**Band gaps in crystals of space group P2 that contain oxygen**

Calculations with PBE in Quantum ESPRESSO 7.5 gave the band gaps of 11 crystals of space group P2 that contain oxygen. The table shows the results. The geometries come from an earlier relaxation with PBEsol. The mean atomic mass is not a calculated result. It follows from the formula. Band gaps from PBE are typically below the measured values.

\begin{tabular}{lrr}
\hline
crystal & mean atomic mass (u) & band gap (eV) \\
\hline
ZrHfTi2O8 & 41.1 & 2.88 \\
HfNbVMoO8 & 45.5 & 0.00 \\
Y2TaNbO8 & 48.3 & 3.61 \\
Li6NbAsO8 & 21.1 & 3.25 \\
Li6BiAsO8 & 28.3 & 2.04 \\
HfSiGeO6 & 41.7 & 4.52 \\
Hf2TiNbO8 & 52.1 & 0.00 \\
Sc2TaNbO8 & 41.0 & 3.75 \\
LuTa2AlO8 & 57.7 & 3.79 \\
YScTa2O8 & 52.0 & 4.26 \\
SiGeSnO6 & 35.0 & 2.98 \\
\hline
\end{tabular}

The band gap of Sc2TaNbO8 (3.75 eV) is close to that of LuTa2AlO8 (3.79 eV). The mean atomic mass is not. It is 41.0 u for Sc2TaNbO8 and 57.7 u for LuTa2AlO8. In this set, the mean atomic mass does not follow the band gap in any clear way. The 4 crystals that contain tantalum have a mean band gap of 3.85 eV. The others have a mean of 2.24 eV.